**Table of volume per atom and density for crystals of space group P3m1 that contain silver**

This table gives calculated volume per atom and density for 7 crystals of space group P3m1 that contain silver. The method is MACE-MPA-0, and the program is MACE. No calculation enters the mean atomic mass, which is fixed by the formula of each crystal.

```
crystal,mean atomic mass (u),volume per atom (Å³),density (g/cm³)
AlNi2Ag,63.06,13.65,7.7
Al2CoAg,55.19,14.88,6.2
Cu7Ag2Sn3,84.72,15.70,9.0
AgGaS2,60.43,19.54,5.1
In3NiAg,102.20,20.65,8.2
InAgAu3,162.72,21.30,12.7
CdAg2Sn,111.72,21.53,8.6
```

InAgAu3 has the highest density in the table, 12.7 g/cm³, and AgGaS2 has the lowest, at 5.1 g/cm³. There is a tendency for the density to be higher in crystals whose mean atomic mass is higher.

Compare AgGaS2 with Al2CoAg: a higher mean atomic mass for AgGaS2 (60.43 u against 55.19 u) comes with a lower density (5.1 g/cm³ against 6.2 g/cm³). For AgGaS2 the mean atomic mass is larger than for Al2CoAg, but the volume per atom is larger still, 19.54 Å³ against 14.88 Å³. Density being mean atomic mass over volume per atom, AgGaS2 ends up the less dense crystal.